For 12 point defects in crystals that contain zirconium, the table gives the change in volume per atom and density of states near the Fermi level as calculated with PBE+D3(BJ) in VASP.

```
crystal      crystal structure                      defect  change in volume (%)  DOS within 0.4 eV of the Fermi level (states/eV per atom)
ZrHf2TaSe8                P2/m  Sn-doped, cell of 24 atoms                  1.67                                                      0.279
ZrHfBr3Cl3                P31m                    16.7% Se                  1.12                                                      0.134
Zr2Pt3Se8S2              P-3m1  Br-doped, cell of 45 atoms                  1.02                                                      0.206
ZrSnTeS3                  P3m1  Bi-doped, cell of 36 atoms                  0.63                                                      0.256
ZrHfTeS3                  P3m1                     3.7% As                 −0.19                                                      0.171
ZrWS4                    P-6m2  In-doped, cell of 24 atoms                 −0.30                                                      0.178
ZrHf2Te2Se4               C2/m                    8.33% Sb                 −0.47                                                      0.283
Zr2Pt3Se7S3               P3m1                    14.3% As                 −0.84                                                      0.251
ZrTiTe3Se                   Pm                    8.33% Sb                 −1.04                                                      0.436
ZrBr3                 P6_3/mcm                      25% Ti                 −1.40                                                      0.323
ZrSnTe4                  P-3m1  Ga-doped, cell of 24 atoms                 −1.95                                                      0.434
ZrHfTe2Se2                P2/m                      25% Sb                 −2.27                                                      0.332
```

Most crystals that have a higher density of states near the Fermi level show a smaller change in volume per atom. The tendency does not hold for Sn-doped ZrHf2TaSe8 and ZrHfTeS3 with 3.7% As. With 0.279 states/eV per atom against 0.171 states/eV per atom, Sn-doped ZrHf2TaSe8 has the higher density of states near the Fermi level, yet its change in volume per atom (1.67 %) is larger than that of ZrHfTeS3 with 3.7% As (−0.19 %). Sn-doped ZrHf2TaSe8 and ZrHf2Te2Se4 with 8.33% Sb show that a similar density of states near the Fermi level (0.279 states/eV per atom and 0.283 states/eV per atom) can go with clearly different changes in volume per atom (1.67 % and −0.47 %).